**Table of longitudinal speed of sound, shear modulus and volume per atom for crystals of space group C2/m that contain nitrogen**

Below are 7 crystals of space group C2/m that contain nitrogen. For each, the longitudinal speed of sound, shear modulus and volume per atom were calculated. The calculations used PET-OMAD-S+D3(BJ) in UPET.

| crystal | longitudinal speed of sound (km/s) | shear modulus (GPa) | volume per atom (Å³) |
|---|---|---|---|
| ScGa2In3N6 | 6.717 | 104 | 11.1 |
| Sc2GaIn3N6 | 6.955 | 106 | 11.3 |
| YSc2InN4 | 7.621 | 121 | 12.0 |
| Sc2AlInN4 | 8.245 | 133 | 10.6 |
| Sc3Ga2N5 | 8.532 | 139 | 10.3 |
| Sc4AlInN6 | 8.716 | 143 | 10.7 |
| Sc5AlN6 | 9.995 | 169 | 10.4 |

In most pairs of crystals, the one with the higher shear modulus has the smaller volume per atom. YSc2InN4 and ScGa2In3N6 break the tendency. With 121 GPa, the shear modulus of YSc2InN4 is higher than the 104 GPa of ScGa2In3N6. Its volume per atom, 12.0 Å³, is larger than the 11.1 Å³ of ScGa2In3N6.

Averaged over the 3 crystals that contain aluminium, the volume per atom is 10.6 Å³. Averaged over the others, it is 11.2 Å³. In volume per atom, YSc2InN4 leads the table with 12.0 Å³. Sc3Ga2N5 comes last with 10.3 Å³.